The table lists the elastic constant C44 and lattice parameter a of 11 crystals with the rock-salt structure, calculated with AM05 in VASP 6.6.1.

```
crystal  C44 (GPa)   a (Å)
TiC          171.5  4.2920
NbC          166.9  4.4643
InN          122.0  4.6466
LaO           53.5  5.0953
TiAs          40.4  5.1177
LaN           69.9  5.2528
YAs           37.9  5.7519
LaS           24.0  5.8075
PbS           20.6  5.9219
SnSe          19.0  5.9525
LaP           32.7  5.9816
```

A higher elastic constant C44 mostly goes with a smaller lattice parameter a. One exception is LaP. It has a higher elastic constant C44 than PbS, 32.7 GPa against 20.6 GPa, but a larger lattice parameter a, 5.9816 Å against 5.9219 Å. The elastic constant C44 ranges from 19.0 GPa for SnSe to 171.5 GPa for TiC.